Screening of crystals of four elements: mean nearest-neighbour distance and formation energy

Listed below are the mean nearest-neighbour distance and formation energy of 18 crystals of four elements, as obtained from calculations at the SevenNet-l3i5 level with SevenNet 0.13.0. It should be added that the mean atomic mass follows from the formula alone and is not an outcome of the calculations.

| crystal | mean nearest-neighbour distance (Å) | mean atomic mass (u) | formation energy (eV/atom) |
|---|---|---|---|
| TaNb3Sb2As2 (Pmm2) | 2.702 | 106.63 | −0.3482 |
| Mn2HgTe2Se (P3m1) | 2.671 | 107.44 | −0.2035 |
| In3AuP2Te2 (P-4m2) | 2.666 | 107.32 | −0.2278 |
| Al4CoNiPd2 (I4mm) | 2.556 | 54.80 | −0.7186 |
| CoNiRu2Si8 (R3m) | 2.354 | 45.37 | −0.4135 |
| CoNiPt2Si8 (R3m) | 2.350 | 61.04 | −0.4478 |
| Zr2TaC2N (P-3m1) | 2.290 | 66.90 | −1.1389 |
| NbWCN (P3m1) | 2.196 | 75.69 | −0.3135 |
| ScTaSn2O6 (P4/mmm) | 2.149 | 55.93 | −2.2379 |
| SrLi2Nb2O7 (I4/mmm) | 2.063 | 33.28 | −2.6069 |
| Cr6IrRuN2 (P4/mmm) | 2.056 | 63.33 | −0.3326 |
| NaLiTi4O8 (F-43m) | 2.029 | 24.96 | −2.7966 |
| ZrSi3Ge2C2 (Pm) | 2.020 | 43.10 | −0.0008 |
| Zr2HfTiO8 (Amm2) | 2.017 | 44.73 | −3.2239 |
| ZrTiSn2O6 (Pmm2) | 2.003 | 47.25 | −2.3104 |
| NaLiNb2O6 (R3) | 1.976 | 31.17 | −2.4357 |
| AlGa3Pb2O8 (P1) | 1.894 | 55.61 | −1.8754 |
| LuTaSi2O8 (I-4m2) | 1.724 | 45.01 | −2.9863 |

The data suggest a general tendency: where the mean nearest-neighbour distance is larger, the mean atomic mass is usually higher too. SrLi2Nb2O7 and AlGa3Pb2O8 go against this tendency. SrLi2Nb2O7 has the larger mean nearest-neighbour distance of the two (2.063 Å against 1.894 Å). Yet its mean atomic mass is lower: 33.28 u against 55.61 u.

CoNiRu2Si8 and Cr6IrRuN2 likewise do not follow the tendency. CoNiRu2Si8 shows the larger mean nearest-neighbour distance, 2.354 Å compared with 2.056 Å for Cr6IrRuN2, but its mean atomic mass, 45.37 u, is lower than the 63.33 u of Cr6IrRuN2. With mean nearest-neighbour distance values of 2.056 Å and 2.029 Å, Cr6IrRuN2 and NaLiTi4O8 are almost indistinguishable in this respect, whereas their mean atomic mass values, 63.33 u and 24.96 u, are clearly distinct.